Density of states near the Fermi level and work function across films with (001) faces

For 8 films with (001) faces, the table gives the density of states near the Fermi level and work function as calculated with PBEsol in GPAW 26.7.0. The structures were relaxed beforehand with LDA, a different method.

| crystal | crystal structure | film | DOS within 0.2 eV of the Fermi level (states/eV per atom) | work function (eV) |
|---|---|---|---|---|
| VO2(001) | P4_2/mnm | 5.4 Å | 0.66 | 5.048 |
| ScSb(001) | rock salt | 11.5 Å | 0.20 | 4.330 |
| Al5Cu(001) | – | 13 Å, Al at the surface | 0.38 | 4.187 |
| Nb2W3Mo2(001) | C2/m | 14.0 Å | 0.71 | 4.103 |
| HfC(001) | rock salt | 9.2 Å | 0.16 | 3.985 |
| TiSiGe(001) | C2/c | 10.7 Å | 0.62 | 3.939 |
| CuS(001) | Cmcm | 21.1 Å | 0.22 | 3.759 |
| ZrS(001) | P4/nmm | 21.4 Å | 0.57 | 3.451 |

VO2(001) has the largest work function in the table, 5.048 eV, and ZrS(001) the smallest work function, 3.451 eV. There is no clear link between work function and density of states near the Fermi level here. HfC(001) and TiSiGe(001) have nearly the same work function (3.985 eV and 3.939 eV) but clearly different density of states near the Fermi level: 0.16 states/eV per atom against 0.62 states/eV per atom.